**Table of distance to the site's neighbours and change in volume per atom: point defects in crystals that contain nitrogen**

For 16 point defects in crystals that contain nitrogen we calculated the distance to the site's neighbours and change in volume per atom with MACE-MPA-0 in MACE. The values are set out in the following table.

\begin{tabular}{lrrrr}
\hline
crystal & crystal structure & defect & mean distance to neighbours (Å) & change in volume (\%) \\
\hline
CaCN2 & R-3m & Ga-doped, cell of 32 atoms & 1.73 & 2.548 \\
Al2GaN3 & P6\_3mc & 25\% Si & 1.86 & -0.546 \\
SiGe5N8 & F-43m & 3.12\% C & 1.94 & 0.417 \\
InBSbN & P3m1 & 11.1\% Si, −1.2\% biaxial strain in the (0001) plane & 1.97 & 1.200 \\
AlGa5PN5 & P3m1 & 20\% O & 2.09 & 4.217 \\
AlN & zinc blende & Te-doped, cell of 54 atoms & 2.15 & 2.792 \\
Ta3NbN4 & Pm & 16.7\% Zr & 2.17 & 2.943 \\
ZrTi3CrN5 & I4mm & 16.7\% Sn & 2.19 & 3.279 \\
Ge2SiN4 & I-42d & S-doped, cell of 28 atoms & 2.22 & 5.035 \\
Y3Sc4N7 & R3m & 16.7\% Hf & 2.26 & -1.933 \\
ZrHf2CN2 & P3m1 & Ti-doped, cell of 24 atoms & 2.26 & -1.273 \\
NaSnN & P6\_3mc & 25\% Sb & 2.29 & 0.895 \\
HfTiNO & R3m & 25\% F & 2.42 & 2.331 \\
Zr2HfCN2 & P3m1 & 11.1\% P & 2.46 & 1.339 \\
ScInN2 & Cm & Ge-doped, cell of 36 atoms & 2.52 & 3.193 \\
Ti4AlN3 & P6\_3/mmc & 25\% Ge & 2.86 & -0.291 \\
\hline
\end{tabular}

For change in volume per atom, the extremes are S-doped Ge2SiN4 at 5.035 % and Y3Sc4N7 with 16.7% Hf at -1.933 %, the former being the largest and the latter the smallest in the table. In this table there is no clear relationship between change in volume per atom and distance to the site's neighbours.